Calculation record: formation energy and volume per atom of crystals of space group I4/mmm that contain aluminium

Listed below are 7 crystals of space group I4/mmm that contain aluminium with their formation energy and volume per atom, calculated in UPET at the PET-MAD-S 1.6 level. Unlike the other columns, the mean atomic mass comes directly from the formula.

| crystal | mean atomic mass (u) | formation energy (eV/atom) | volume per atom (Å³) |
|---|---|---|---|
| Al3Os2 | 92.3 | -0.560 | 13.68 |
| LuAl8Cu4 | 49.6 | -0.327 | 14.70 |
| TiAl3 | 32.2 | -0.441 | 15.64 |
| Sc3Al2N5 | 25.9 | -1.785 | 10.22 |
| HfAl3 | 64.9 | -0.418 | 17.03 |
| Y3AlN4 | 43.7 | -1.643 | 13.71 |
| YSc2AlN4 | 32.7 | -1.805 | 11.60 |

Ordering the crystals by volume per atom shows that the formation energy is generally higher where the volume per atom is larger. Compared with LuAl8Cu4, TiAl3 has a larger volume per atom (15.64 Å³ against 14.70 Å³) but a formation energy that is lower (-0.441 eV/atom against -0.327 eV/atom). This pair runs against the tendency.

Al3Os2 and Y3AlN4 have nearly the same volume per atom (13.68 Å³ and 13.71 Å³) but clearly different formation energies (-0.560 eV/atom and -1.643 eV/atom). A mean volume per atom of 11.84 Å³ is found for the 3 crystals that contain nitrogen, compared with 15.26 Å³ for the rest.